Below are calculated minimum direct gaps for 8 crystals that contain oxygen. The calculations used WC and ran in Quantum ESPRESSO. A separate method, HSE06, was used earlier to relax the crystal structures. The mean atomic mass is simply worked out from the chemical formula, not from the calculations. Whether all of these crystals can be made is a separate question. These calculations do not answer it. Some of the crystals are known only on paper.

\begin{tabular}{lrrr}
\hline
crystal & structure & mean atomic mass (u) & minimum direct gap (eV) \\
\hline
Ba2TaBiO6 & R-3 & 76.1 & 2.54 \\
BiFeO3 & R3c & 62.6 & 1.01 \\
Al2O3 & R-3c & 20.4 & 6.13 \\
LaAlAu2O4 & C2/m & 78.0 & 1.50 \\
SrSc2HfO6 & P4/mmm & 45.2 & 1.75 \\
LaInAu2O4 & C2/m & 89.0 & 1.30 \\
La2ScInO6 & P2\_1/c & 53.4 & 3.59 \\
SiO2 & P6\_3/mmc & 20.0 & 5.65 \\
\hline
\end{tabular}

Al2O3 has the largest minimum direct gap in the table, at 6.13 eV. BiFeO3 has the smallest, at 1.01 eV. Crystals with a larger minimum direct gap mostly have a lower mean atomic mass. The rule is not strict, though. Not every crystal fits. LaAlAu2O4 has a larger minimum direct gap than BiFeO3, 1.50 eV against 1.01 eV. Yet its mean atomic mass is higher, 78.0 u against 62.6 u.